For 11 crystals of four elements, the net spin moments per atom were calculated with r2SCAN in the unnamed plane-wave code. The results are listed in the table below. All calculations used structures previously relaxed with PBE. The mean atomic mass follows from the formula of each crystal and therefore does not depend on the calculations.

| crystal | structure | mean atomic mass (u) | net moment per atom (μB) |
|---|---|---|---|
| Ba2CoH6O6 | P2_1/c | 29.0 | 0.2 |
| Ca4Sc2Mn2O11 | P4/mmm | 28.2 | 0.3 |
| KHf2RuO6 | C2/m | 59.3 | 0.1 |
| FeCoNiPd | R3m | 70.0 | 1.5 |
| Mn3Co3AsP2 | P-62m | 53.2 | 1.1 |
| CaCoAgAs2 | I-4m2 | 71.3 | 0.0 |
| Sr2TiRuO6 | I4/m | 42.0 | 0.2 |
| RbKNiO2 | Cmcm | 43.1 | 0.4 |
| CaCoPdAs2 | I-4m2 | 71.1 | 0.0 |
| Fe2Co3NiP4 | Pmm2 | 47.1 | 0.3 |
| InFe2Co4Sb | R-3m | 73.0 | 1.5 |

Averaged over the 3 crystals that contain iron, the net spin moment per atom is 1.1 μB, compared with 0.3 μB for the rest. In this set of crystals, net spin moment per atom and mean atomic mass appear to be unrelated.